### Calculated mean nearest-neighbour distance and effective electron mass of crystals of space group R3

Calculations with r2SCAN in VASP gave the mean nearest-neighbour distance and effective electron mass of 16 crystals of space group R3. The table below shows the results. The column for mean atomic mass is taken from the formula of each crystal. It is not a calculated result.

| crystal | mean nearest-neighbour distance (Å) | mean atomic mass (u) | electron mass (mₑ) |
|---|---|---|---|
| RhIr3Sb4Se4 | 2.578 | 124 | 0.36 |
| Rh3IrSb4Se4 | 2.577 | 109 | 0.37 |
| AlIn3S6 | 2.474 | 56 | 0.13 |
| Mg3SeS2 | 2.466 | 36 | 0.26 |
| Si13Ge | 2.356 | 31 | 0.26 |
| Cd2Ge2N3Cl3 | 2.134 | 52 | 0.21 |
| Si5Ge2PbC4 | 2.023 | 45 | 0.55 |
| LaYAl2O6 | 2.007 | 38 | 0.77 |
| AlFe2BiO6 | 1.970 | 44 | 1.85 |
| Ni3TeO6 | 1.968 | 40 | 0.39 |
| MgHfCdGeO6 | 1.966 | 48 | 0.35 |
| ScAl2BiO6 | 1.954 | 40 | 0.61 |
| Ag6AsPO6 | 1.951 | 61 | 0.77 |
| Li2WSnO6 | 1.944 | 41 | 0.87 |
| Li2SnTeO6 | 1.942 | 36 | 0.47 |
| Mg2TiSiO6 | 1.854 | 22 | 2.43 |

Crystals with a larger mean nearest-neighbour distance mostly have a smaller effective electron mass. The tendency does not hold for AlFe2BiO6 and Li2SnTeO6. The mean nearest-neighbour distance of AlFe2BiO6 is larger: 1.970 Å against 1.942 Å. But its effective electron mass is larger: 1.85 mₑ against 0.47 mₑ.

The comparison of RhIr3Sb4Se4 with Cd2Ge2N3Cl3 also runs against the tendency. The mean nearest-neighbour distance of RhIr3Sb4Se4 is 2.578 Å, and that of Cd2Ge2N3Cl3 is 2.134 Å. The effective electron mass of RhIr3Sb4Se4, however, is larger, at 0.36 mₑ compared with 0.21 mₑ. The 9 crystals that contain oxygen have a mean effective electron mass of 0.95 mₑ. The others have a mean of 0.31 mₑ. Mg2TiSiO6 has the largest effective electron mass in the table (2.43 mₑ). The smallest belongs to AlIn3S6 (0.13 mₑ).